# Defect formation energy and density of states near the Fermi level of point defects in crystals that contain bismuth, calculated values

This entry collects the defect formation energy and density of states near the Fermi level of 8 point defects in crystals that contain bismuth. The values are results of PBE calculations performed with the unnamed plane-wave code.

| crystal | crystal structure | defect | defect formation energy (eV) | DOS within 0.4 eV of the Fermi level (states/eV per atom) |
|---|---|---|---|---|
| HfPdBi | I4mm | Hf-on-Bi antisite, cell of 27 atoms | -0.369 | 0.62 |
| Ba3Sr3GaBiO2 | P-4m2 | Ba vacancy (14-fold site), cell of 29 atoms | 0.439 | 0.33 |
| Rb2Bi3 | Fmmm | Rb vacancy (8-fold site), cell of 29 atoms | 0.735 | 0.43 |
| CuAuSnBi | P3m1 | Sn-on-Cu antisite, cell of 36 atoms | 0.753 | 0.39 |
| Bi | R-3m | Bi vacancy, cell of 31 atoms | 1.360 | 0.39 |
| CuBi | NiAs type | Bi-on-Cu antisite, cell of 32 atoms | 1.464 | 0.45 |
| HfPtBi | I4mm | Hf interstitial, cell of 28 atoms | 2.086 | 0.63 |
| BaBiO3 | C2/m | Bi vacancy (site 1 of 2), cell of 29 atoms | 4.232 | 0.10 |

The values of the defect formation energy and those of the density of states near the Fermi level vary independently of one another, as far as this table shows. Of the crystals in the table, the Bi vacancy in BaBiO3 has the highest defect formation energy, at 4.232 eV, and the Hf-on-Bi antisite in HfPdBi the lowest, at -0.369 eV. The energies given here are for neutral defects and assume exchange of atoms with the pure elements.